Listed are 11 crystals of space group Cm that contain cobalt with their net spin moment per atom and degree of spin polarisation near the Fermi level, all computed at the PBEsol level in Quantum ESPRESSO.

```json
[
  {"crystal": "FeCo", "net moment per atom (μB)": 2.2, "degree of spin polarisation (%)": 61.8},
  {"crystal": "MnFe3Co4", "net moment per atom (μB)": 2.2, "degree of spin polarisation (%)": 31.8},
  {"crystal": "Co2Ni", "net moment per atom (μB)": 1.3, "degree of spin polarisation (%)": 68.3},
  {"crystal": "MnFe2CoB2", "net moment per atom (μB)": 0.9, "degree of spin polarisation (%)": 6.1},
  {"crystal": "CoCu", "net moment per atom (μB)": 0.8, "degree of spin polarisation (%)": 64.7},
  {"crystal": "MnCoPt2B2", "net moment per atom (μB)": 0.7, "degree of spin polarisation (%)": 27.5},
  {"crystal": "MnCoNi2B2", "net moment per atom (μB)": 0.6, "degree of spin polarisation (%)": 30.3},
  {"crystal": "CoNi2Ag3", "net moment per atom (μB)": 0.5, "degree of spin polarisation (%)": 77.0},
  {"crystal": "CoNi2Cu3", "net moment per atom (μB)": 0.4, "degree of spin polarisation (%)": 73.0},
  {"crystal": "AlCo", "net moment per atom (μB)": 0.2, "degree of spin polarisation (%)": 28.7},
  {"crystal": "Al5Co4Au", "net moment per atom (μB)": 0.1, "degree of spin polarisation (%)": 28.5}
]
```

Across these crystals, net spin moment per atom and degree of spin polarisation near the Fermi level vary without a clear connection. Of the crystals, 3 contain iron. Their mean net spin moment per atom is 1.8 μB, against 0.6 μB for the rest.